Density of states near the Fermi level and work function across films that contain titanium, calculated values

Below are the density of states near the Fermi level and work function for 14 films that contain titanium. All values come from PBEsol calculations that I ran in SIESTA. The crystal structures were relaxed beforehand with r2SCAN.

```
crystal,crystal structure,film,DOS within 0.2 eV of the Fermi level (states/eV per atom),work function (eV)
TiNiSi4(101),P4/mmm,12.6 Å,0.499,4.9
TiNiGe2(100),Pmn2_1,7.7 Å,0.631,4.2
TiNbSi2Ge2(100),C2,6.4 Å,0.552,4.1
TiMoN2(10-10),P-3m1,4.9 Å,0.558,4.1
Ti3Sn(10-10),P6_3/mmc,15.2 Å,1.325,4.0
Hf2TiC3(110),I4/mmm,6.8 Å,0.195,3.9
Ti3MoSi2C6(100),C2,9.7 Å,0.274,3.8
TiNbC2(11-20),R-3m,7.7 Å,0.340,3.6
Ti2CN(11-20),R-3m,7.5 Å,0.344,3.4
TiV2C2(11-20),R-3m,5.9 Å,0.610,3.4
TiAl2Co(11-20),R3m,8.5 Å,0.810,3.2
Ti2N(110),rutile,6.9 Å,0.935,3.0
ZrHf3Ti2N6(100),C2/m,14.1 Å,0.396,2.8
ZrTi2CN2(110),I4mm,4.4 Å,0.459,2.5
```

Comparing work function with density of states near the Fermi level across these crystals gives no recognisable trend. I find the highest density of states near the Fermi level for Ti3Sn(10-10), 1.325 states/eV per atom, and the lowest density of states near the Fermi level for Hf2TiC3(110), 0.195 states/eV per atom.